The table below lists the density, volume per atom, elastic constant C12 and shear modulus of 14 crystals of space group R-3, calculated with rigid-ion Morse in LAMMPS.

| crystal | density (g/cm³) | volume per atom (Å³) | C12 (GPa) | shear modulus (GPa) |
|---|---|---|---|---|
| Al2O3 | 3.925 | 8.63 | 218.12 | 119 |
| Sc4ZrTi2O12 | 4.281 | 11.41 | 160.39 | 110 |
| Sc4Zr2TiO12 | 4.505 | 11.68 | 160.53 | 110 |
| MgGeO3 | 4.849 | 9.93 | 145.80 | 91 |
| ZnGeO3 | 6.351 | 9.73 | 150.29 | 88 |
| MgTiO3 | 3.776 | 10.57 | 127.84 | 79 |
| MgSiO3 | 3.602 | 9.26 | 153.99 | 77 |
| MgSnO3 | 5.539 | 11.45 | 115.67 | 69 |
| ZrNiO3 | 5.594 | 11.75 | 129.07 | 65 |
| CaSnO3 | 5.135 | 13.37 | 110.76 | 64 |
| Ba2Zr2Ti3O12 | 5.226 | 13.26 | 122.85 | 56 |
| Ba2Zr2Ge3O12 | 6.040 | 12.55 | 147.05 | 55 |
| BaSnO3 | 6.232 | 16.20 | 83.62 | 44 |
| Li8GeO6 | 2.994 | 8.29 | 129.96 | 41 |

There is a general tendency for the shear modulus to be higher in crystals whose elastic constant C12 is higher. Ba2Zr2Ge3O12 and MgTiO3 run against this tendency. Ba2Zr2Ge3O12 has the higher elastic constant C12 of the two (147.05 GPa against 127.84 GPa), yet its shear modulus is lower (55 GPa against 79 GPa). The elastic constant C12 decreases monotonically in the series MgSiO3 153.99 GPa, MgGeO3 145.80 GPa, MgSnO3 115.67 GPa, in which one element descends through its group. The 3 crystals that contain tin have a mean elastic constant C12 of 103.35 GPa, the remaining ones a mean of 149.63 GPa. MgTiO3 and Li8GeO6 have nearly the same elastic constant C12 (127.84 GPa and 129.96 GPa) but clearly different values of the shear modulus (79 GPa and 41 GPa).